**Calculated density of states near the Fermi level and work function of films that contain tungsten**

The following table covers 7 films that contain tungsten. The density of states near the Fermi level and work function given there were calculated in PySCF 2.15.1 with WC. The crystal structures had been relaxed beforehand with PBEsol.

```
crystal          crystal structure                    film  DOS within 0.2 eV of the Fermi level (states/eV per atom)  work function (eV)
W2Mo(001)                   I4/mmm                   9.4 Å                                                       1.02                4.23
W3Mo(010)                     Cmmm                   4.5 Å                                                       0.97                4.80
WMo(100)                      Cmmm                   9.4 Å                                                       0.97                4.10
WMoSi2Ge2(100)                C2/m                  12.0 Å                                                       0.55                4.48
WP(100)                          –   8 Å, P at the surface                                                       0.53                5.24
W3BiP2(100)                      –  8 Å, Bi at the surface                                                       0.52                4.50
Al3W2B10(11-20)                  –   8 Å, W at the surface                                                       0.24                5.33
```

In the table, Al3W2B10(11-20) has the largest work function and WMo(100) the smallest work function, with values of 5.33 eV and 4.10 eV respectively. Crystals with a higher density of states near the Fermi level tend, on the whole, to have a smaller work function. An exception can be seen in W3Mo(010), whose density of states near the Fermi level (0.97 states/eV per atom) is higher than that of WMoSi2Ge2(100) (0.55 states/eV per atom), while its work function (4.80 eV) is larger than that of WMoSi2Ge2(100) (4.48 eV). Averaged over the 4 crystals that contain molybdenum, the work function is 4.40 eV. For the remaining crystals it is 5.02 eV.